Calculated gap between filled and empty levels and distance to the site's neighbours of iron-doped crystals

The table below lists the gap between filled and empty levels and distance to the site's neighbours of 13 iron-doped crystals, all calculated with PBEsol in the unnamed code.

| crystal | crystal structure | defect | gap between filled and empty levels (eV) | mean distance to neighbours (Å) |
|---|---|---|---|---|
| Si3Ge4Sn | I2_12_12_1 | Fe-doped, cell of 32 atoms | 0.000 | 2.326 |
| CdSiP2 | I-42d | Fe-doped, cell of 40 atoms | 0.028 | 2.323 |
| PdS | P4_2/m | Fe-doped, cell of 32 atoms | 0.000 | 2.246 |
| Ga2O3 | C2/m | Fe-doped, cell of 40 atoms | 0.975 | 2.035 |
| ZnSe | zinc blende | Fe-doped, cell of 54 atoms | 0.000 | 2.409 |
| ScAl2N3 | P6_3mc | Fe-doped, cell of 36 atoms | 0.928 | 1.927 |
| ZnTe | wurtzite | Fe-doped, cell of 36 atoms | 0.000 | 2.580 |
| MnF2 | P4_2/mnm | Fe-doped, cell of 24 atoms | 0.213 | 2.076 |
| MgMn4O6 | P-1 | Fe-doped, cell of 33 atoms | 0.076 | 1.953 |
| Mn4Al11 | P-1 | Fe-doped, cell of 30 atoms | 0.000 | 2.664 |
| GaN | zinc blende | Fe-doped, cell of 32 atoms | 0.919 | 1.953 |
| Cu2ZnSnS4 | I-4 | Fe-doped, cell of 32 atoms | 0.000 | 2.240 |
| GeO2 | P4_12_12 | Fe-doped, cell of 24 atoms | 0.936 | 1.767 |

On the whole, the distance to the site's neighbours and the gap between filled and empty levels run against each other: where the distance to the site's neighbours is larger, the gap between filled and empty levels tends to be smaller. Compare Fe-doped CdSiP2 with Fe-doped Cu2ZnSnS4: the distance to the site's neighbours is larger for Fe-doped CdSiP2 (2.323 Å against 2.240 Å), while the gap between filled and empty levels is larger (0.028 eV against 0.000 eV). Splitting the table helps here: crystals that contain oxygen (3 of them) average 1.918 Å in distance to the site's neighbours, the remaining ones 2.274 Å.